The ionisation energy, electron affinity and minimum direct gap of selected films that contain indium, as calculated

For 14 films that contain indium, we report the ionisation energy, electron affinity and minimum direct gap as obtained from calculations with HSE06@PBE, run in GPAW. The calculations start from crystal structures that had previously been relaxed with r2SCAN.

| crystal | crystal structure | film | ionisation energy (eV) | electron affinity (eV) | minimum direct gap (eV) |
|---|---|---|---|---|---|
| Al2InAs3(11-20) | P3m1 | 6.2 Å | 5.65 | 4.55 | 1.25 |
| AlInAsP(100) | Pmn2_1 | 6.1 Å | 5.80 | 4.51 | 1.29 |
| InAlSb2(11-20) | P3m1 | 6.7 Å | 5.28 | 4.20 | 1.52 |
| AlGaInP3(010) | Cm | 5.9 Å | 5.93 | 4.62 | 1.56 |
| GaInAg2Se4(100) | I-4 | 6.0 Å | 6.18 | 4.64 | 1.63 |
| InTlTe2(101) | I4/mcm | 10.9 Å | 5.16 | 3.81 | 1.71 |
| AlInTl2Se4(100) | I-42m | 8.0 Å | 6.37 | 4.72 | 1.72 |
| InAlN2(11-20) | P3m1 | 8.3 Å | 5.99 | 4.19 | 1.80 |
| Ga2In3P5(100) | C2 | 18.0 Å | 4.92 | 3.14 | 1.83 |
| InP(11-20) | wurtzite | 10.4 Å | 5.69 | 3.78 | 1.92 |
| GaIn3P4(010) | Cm | 10.2 Å | 5.70 | 3.66 | 2.03 |
| RbInTe2(101) | I4/mcm | 8.5 Å | 5.11 | 2.96 | 2.31 |
| Al2InP3(100) | Imm2 | 7.9 Å | 6.08 | 3.83 | 2.50 |
| AlInSbP(11-20) | P3m1 | 4.2 Å | 5.77 | 3.41 | 2.51 |

Of all entries, AlInTl2Se4(100) has the highest ionisation energy, at 6.37 eV, while Ga2In3P5(100) has the lowest ionisation energy, at 4.92 eV. As a rule, though not without exceptions, the crystals whose ionisation energy is higher are also those whose electron affinity is larger.

Set against Al2InAs3(11-20), Al2InP3(100) breaks the pattern: with 6.08 eV its ionisation energy is higher than the 5.65 eV of Al2InAs3(11-20), but with 3.83 eV its electron affinity is smaller than the 4.55 eV of Al2InAs3(11-20). The crystals AlInSbP(11-20) and InAlSb2(11-20) likewise depart from the tendency. Although AlInSbP(11-20) has the higher ionisation energy of the two, 5.77 eV against 5.28 eV for InAlSb2(11-20), it shows the smaller electron affinity, 3.41 eV against 4.20 eV. Splitting the table into the 8 crystals that contain aluminium and all others gives mean ionisation energies of 5.86 eV and 5.46 eV, respectively.